Here we compare 11 crystals that contain zinc. For each one the table gives the effective electron mass, density and formation energy. The values come from vdW-DF-cx calculations in SIESTA 5.4.2.

| crystal | structure | electron mass (mₑ) | density (g/cm³) | formation energy (eV/atom) |
|---|---|---|---|---|
| Zn4Si2GeSnN8 | P1 | 0.225 | 5.6 | -0.72 |
| MgZn3Se4 | P3m1 | 0.113 | 4.6 | -0.77 |
| Li2ZnSnS4 | I-4 | 0.372 | 3.1 | -1.08 |
| Mg5Zn2Se7 | Immm | 0.377 | 4.6 | -1.11 |
| ZnGeO2 | P4/nmm | 0.485 | 5.5 | -1.17 |
| ZnSnO2 | P2_1/m | 0.462 | 5.9 | -1.33 |
| Li2ZnO2 | P2_1/c | 0.466 | 3.6 | -1.75 |
| ZnGa4CdO8 | F-43m | 0.206 | 6.2 | -1.87 |
| Mg3Zn2CdO6 | Pm | 0.225 | 4.4 | -2.08 |
| Mg2Zn2SiSnO8 | Imm2 | 0.267 | 5.0 | -2.22 |
| ZnSiO3 | Amm2 | 0.390 | 3.6 | -2.27 |

At the top of the effective electron mass scale stands ZnGeO2, with 0.485 mₑ. At the bottom stands MgZn3Se4, with 0.113 mₑ. We find no clear link between the effective electron mass and the density in these crystals. Compare ZnSnO2 with Li2ZnO2. The effective electron mass is almost equal (0.462 mₑ and 0.466 mₑ). The density is not (5.9 g/cm³ and 3.6 g/cm³).